Calculated minimum direct gaps for crystals of two elements

This table holds calculated values of the minimum direct gaps for 7 crystals of two elements. The calculations were done in GPAW at the HSE06@PBE level. Before these calculations, the structures were relaxed with a different method, r2SCAN+D3(BJ). The mean atomic mass is simply worked out from the formula, so it is not a result of the calculations.

| crystal | mean atomic mass (u) | minimum direct gap (eV) |
|---|---|---|
| SF6 (Im-3m) | 20.9 | 9.000 |
| PBr3 (P6_3) | 67.7 | 4.063 |
| ZrBr4 (P2/c) | 82.2 | 4.215 |
| PI3 (P6_3) | 102.9 | 2.772 |
| BiBr3 (C2/m) | 112.2 | 3.452 |
| AsI3 (P6_3) | 113.9 | 2.765 |
| SbI3 (P6_3) | 125.6 | 2.527 |

There is a general tendency for the mean atomic mass to be lower in crystals whose minimum direct gap is larger. An exception appears with ZrBr4 and PBr3. The mean atomic mass of ZrBr4 is higher (82.2 u, against 67.7 u for PBr3), even though ZrBr4 has the larger minimum direct gap (4.215 eV, against 4.063 eV). For the minimum direct gap, the two extremes are SF6, at 9.000 eV, and SbI3, at 2.527 eV. For the 3 crystals that contain iodine, the mean minimum direct gap comes to 2.688 eV. The remaining crystals average 5.183 eV. Consider PI3 2.772 eV, AsI3 2.765 eV, SbI3 2.527 eV. Here a single element is replaced by the one below it in the same group, and each time the minimum direct gap decreases.